**Films that contain silicon compared by density of states near the Fermi level and work function**

The table below lists the density of states near the Fermi level and work function of 14 films that contain silicon. I calculated all values with r2SCAN in VASP. All structures were first relaxed with PBEsol, and the calculations start from those.

\begin{tabular}{lrrrr}
\hline
crystal & crystal structure & film & DOS within 0.2 eV of the Fermi level (states/eV per atom) & work function (eV) \\
\hline
LuOs2Si2(100) & I4/mmm & 6.2 Å & 0.7 & 4.5 \\
Ta3Si2Ge4(001) & C2 & 20.0 Å & 0.5 & 4.3 \\
HfSi(001) & Pnma & 15.6 Å & 0.5 & 4.1 \\
CoSi2(110) & fluorite & 3.8 Å & 0.6 & 4.9 \\
ZrCuSi2(100) & P4/nmm & 7.3 Å & 0.5 & 4.4 \\
LaSi(010) & Pnma & 5.9 Å & 1.0 & 3.0 \\
Pd2SiGe(100) & Pmn2\_1 & 3.5 Å & 0.4 & 4.8 \\
PdPtSi(100) & C2/m & 9.8 Å & 0.3 & 4.7 \\
Ti2Si3Ge(001) & P2/c & 4.3 Å & 0.7 & 3.9 \\
W2MoSi6(110) & I4/mmm & 4.5 Å & 0.6 & 4.4 \\
NiSi(001) & Pmmn & 14.0 Å & 0.4 & 4.6 \\
NbSi2(0001) & P6\_222 & 8.8 Å & 0.7 & 4.0 \\
NbWSi4(100) & Cmmm & 6.8 Å & 0.8 & 4.2 \\
NiPt5Si3(010) & Amm2 & 22.5 Å & 0.2 & 5.2 \\
\hline
\end{tabular}

The work functions range from 3.0 eV for LaSi(010) up to 5.2 eV for NiPt5Si3(010). Crystals with a larger work function mostly turn out to have a lower density of states near the Fermi level.

LuOs2Si2(100) and HfSi(001) break the pattern. With 4.5 eV, LuOs2Si2(100) has the larger work function (against 4.1 eV for HfSi(001)), while its density of states near the Fermi level of 0.7 states/eV per atom is higher than the 0.5 states/eV per atom of HfSi(001). A second exception involves CoSi2(110) and NiSi(001): CoSi2(110) has the larger work function (4.9 eV against 4.6 eV), yet its density of states near the Fermi level of 0.6 states/eV per atom is higher than the 0.4 states/eV per atom of NiSi(001).